Computed mean nearest-neighbour distance, minimum optical phonon frequency and maximum zone-centre phonon frequency without LO shift across crystals of space group P2/m

Below you'll find mean nearest-neighbour distance, minimum optical phonon frequency and maximum zone-centre phonon frequency without LO shift of 13 crystals of space group P2/m, as calculated with rVV10 in the unnamed plane-wave code.

```
crystal     mean nearest-neighbour distance (Å)  min. optical phonon at Γ (cm⁻¹)  max. phonon at Γ, no LO shift (cm⁻¹)
SiSeS                                      2.40                            114.6                                   489
SnSeS                                      2.69                             59.8                                   281
PtWTe4                                     2.75                             48.2                                   175
TiGeSe4                                    2.59                            -46.8                                   262
HfPdTe4                                    2.83                            -51.8                                   167
IrOsTe4                                    2.70                            -54.5                                   160
HfPtS4                                     2.48                            -69.3                                   332
HfPtSe4                                    2.62                            -74.5                                   209
ZrPtS4                                     2.49                           -106.8                                   326
ZrPt3Se4S4                                 2.53                           -109.0                                   323
NbPt3Se4S4                                 2.52                           -117.7                                   321
HfTiSe2S2                                  2.53                           -124.0                                   310
IrOsS4                                     2.40                           -136.3                                   336
```

There is a tendency for mean nearest-neighbour distance and maximum zone-centre phonon frequency without LO shift to move in opposite directions: where the mean nearest-neighbour distance is larger, the maximum zone-centre phonon frequency without LO shift is usually lower. An exception shows up with SnSeS, whose mean nearest-neighbour distance of 2.69 Å is larger than that of TiGeSe4 (2.59 Å). Its maximum zone-centre phonon frequency without LO shift, 281 cm⁻¹, is nonetheless higher than the 262 cm⁻¹ of TiGeSe4. If you see a negative value among the phonon frequencies, it stands for an imaginary frequency. So the structure in this form is not stable.